### A table of surface energy, density of states near the Fermi level, work function and mean nearest-neighbour distance for films that contain silicon

The table lists the surface energy, density of states near the Fermi level, work function and mean nearest-neighbour distance of 7 films that contain silicon, calculated with PBE in Quantum ESPRESSO.

| crystal | crystal structure | film | surface energy (J/m²) | DOS within 0.2 eV of the Fermi level (states/eV per atom) | work function (eV) | mean nearest-neighbour distance (Å) |
|---|---|---|---|---|---|---|
| Co2NiSi6(101) | I4/mmm | 7.4 Å | 1.6 | 0.456 | 4.91 | 2.3047 |
| Pd2SiGe(100) | Pmn2_1 | 7.0 Å | 1.1 | 0.354 | 4.53 | 2.4324 |
| TiMoSi2(100) | Pmn2_1 | 7.9 Å | 1.9 | 0.732 | 4.31 | 2.4451 |
| LuSi2(11-20) | P6/mmm | 6.1 Å | 0.6 | 0.358 | 4.07 | 2.5618 |
| ZrHfSi4(100) | Pmma | 7.3 Å | 1.5 | 0.412 | 4.28 | 2.5254 |
| TiSiN2(11-20) | R-3m | 5.6 Å | 2.2 | 0.634 | 4.09 | 1.9053 |
| HfTiSi2(010) | Pmc2_1 | 15.4 Å | 2.4 | 0.628 | 3.95 | 2.5234 |

Ordered by density of states near the Fermi level, the crystals fall roughly into the same order of surface energy. One departure from this trend concerns TiMoSi2(100) and HfTiSi2(010). Although the density of states near the Fermi level of TiMoSi2(100) is higher (0.732 states/eV per atom versus 0.628 states/eV per atom), its surface energy is lower (1.9 J/m² versus 2.4 J/m²). Averaged over the 3 crystals that contain titanium, the density of states near the Fermi level is 0.665 states/eV per atom, against 0.395 states/eV per atom for the rest. Among these crystals, the density of states near the Fermi level is highest for TiMoSi2(100) (0.732 states/eV per atom) and lowest for Pd2SiGe(100) (0.354 states/eV per atom).